### The density of states near the Fermi level and maximum shift of a host atom of point defects in crystals that contain germanium

Below are calculated density of states near the Fermi level and maximum shift of a host atom for 8 point defects in crystals that contain germanium. The calculations used PBE and ran in CP2K.

```
crystal     crystal structure                                             defect  DOS within 0.4 eV of the Fermi level (states/eV per atom)  max. shift of a host atom (Å)
Ge7Sn                    Amm2  Sn-on-Ge antisite (site 5 of 5), cell of 32 atoms                                                       0.07                           0.13
SiGe2Sn                   R3m  Ge-on-Si antisite (site 2 of 2), cell of 32 atoms                                                       0.08                           0.04
Si2GeC                   P3m1         Ge vacancy (site 2 of 3), cell of 35 atoms                                                       0.15                           0.53
Ge2Sn                    P3m1                   F interstitial, cell of 25 atoms                                                       0.15                           0.04
Si5Ge2SnC4                 Cm   Si-on-C antisite (site 2 of 4), cell of 24 atoms                                                       0.18                           0.98
Si5Ge2C3                  R3m  Ge-on-Si antisite (site 1 of 5), cell of 30 atoms                                                       0.23                           0.15
WSiGe                    I4mm                 Ge-on-W antisite, cell of 27 atoms                                                       0.25                           0.08
Ti4Si3Ge                 Fmmm         Ti vacancy (site 2 of 2), cell of 31 atoms                                                       0.69                           0.13
```

Group the crystals by whether they contain carbon. The 3 that do have a mean maximum shift of a host atom of 0.55 Å. The others have 0.08 Å. There is no obvious pattern between the maximum shift of a host atom and the density of states near the Fermi level in these data.